This table gives the density of states near the Fermi level, formation energy, band gap and mean nearest-neighbour distance of 8 crystals that contain sodium. The figures were calculated, using PW91 within SIESTA 5.4.2.

```json
[
  {"crystal": "NaTiO3", "structure": "P4mm", "DOS within 0.2 eV of the Fermi level (states/eV per atom)": 0.6, "formation energy (eV/atom)": -2.401, "band gap (eV)": 0.000, "mean nearest-neighbour distance (Å)": 1.977},
  {"crystal": "NaScNb2O6", "structure": "P4/mmm", "DOS within 0.2 eV of the Fermi level (states/eV per atom)": 0.5, "formation energy (eV/atom)": -2.630, "band gap (eV)": 0.000, "mean nearest-neighbour distance (Å)": 2.144},
  {"crystal": "NaNbO2", "structure": "P3m1", "DOS within 0.2 eV of the Fermi level (states/eV per atom)": 0.5, "formation energy (eV/atom)": -1.786, "band gap (eV)": 0.000, "mean nearest-neighbour distance (Å)": 2.179},
  {"crystal": "NaSn2", "structure": "I4/mmm", "DOS within 0.2 eV of the Fermi level (states/eV per atom)": 0.5, "formation energy (eV/atom)": -0.124, "band gap (eV)": 0.000, "mean nearest-neighbour distance (Å)": 3.235},
  {"crystal": "NaNbO2", "structure": "R-3m", "DOS within 0.2 eV of the Fermi level (states/eV per atom)": 0.4, "formation energy (eV/atom)": -2.160, "band gap (eV)": 0.000, "mean nearest-neighbour distance (Å)": 2.224},
  {"crystal": "Na2Mg2GeSe", "structure": "Pmm2", "DOS within 0.2 eV of the Fermi level (states/eV per atom)": 0.2, "formation energy (eV/atom)": -0.442, "band gap (eV)": 0.000, "mean nearest-neighbour distance (Å)": 2.803},
  {"crystal": "Na2Mg2SiSe", "structure": "Pmm2", "DOS within 0.2 eV of the Fermi level (states/eV per atom)": 0.2, "formation energy (eV/atom)": -0.362, "band gap (eV)": 0.000, "mean nearest-neighbour distance (Å)": 2.786},
  {"crystal": "Na2Mg2SeC", "structure": "Pmm2", "DOS within 0.2 eV of the Fermi level (states/eV per atom)": 0.1, "formation energy (eV/atom)": -0.125, "band gap (eV)": 0.000, "mean nearest-neighbour distance (Å)": 2.486}
]
```

The largest mean nearest-neighbour distance in the table belongs to NaSn2, at 3.235 Å, and the smallest to NaTiO3, at 1.977 Å. There is a tendency, rather than a strict rule, for a larger mean nearest-neighbour distance to accompany a higher formation energy. The trend does not hold for Na2Mg2GeSe and Na2Mg2SeC. Although the mean nearest-neighbour distance of Na2Mg2GeSe is larger (2.803 Å against 2.486 Å), its formation energy of −0.442 eV/atom is lower than the −0.125 eV/atom of Na2Mg2SeC.

Keep in mind that PW91 usually underestimates band gaps compared with measurement. These results do not tell us which of the crystals can be made. Some of them exist only on paper.